We calculated the lattice parameter a and density for 6 crystals of space group Fm-3m that contain hydrogen, using LDA in VASP 6.6.1, and collected the results in the table that follows. The mean atomic mass is just the formula worked out, not something the calculations produce.

```
crystal	a (Å)	mean atomic mass (u)	density (g/cm³)
SiH8N2F6	7.9	10.48	2.43
Mg2FeH6	6.3	12.28	2.98
Mg2RuH6	6.5	17.30	3.77
Sr2ZnHO6	7.4	33.76	5.48
LaH3	5.5	35.48	5.77
YbH3	5.0	44.02	9.61
```

If you run down the column, SiH8N2F6 has the largest lattice parameter a at 7.9 Å, and YbH3 has the smallest at 5.0 Å. If you sort by lattice parameter a, the mean atomic masses tend to drop as you go, so a larger lattice parameter a mostly goes with a lower mean atomic mass. The tendency does not hold for every pair. Sr2ZnHO6 has the larger lattice parameter a (7.4 Å against 6.3 Å for Mg2FeH6), yet its mean atomic mass of 33.76 u is higher than that of Mg2FeH6, at 12.28 u. Usually LDA puts volumes slightly below the measured values, so densities end up slightly above them.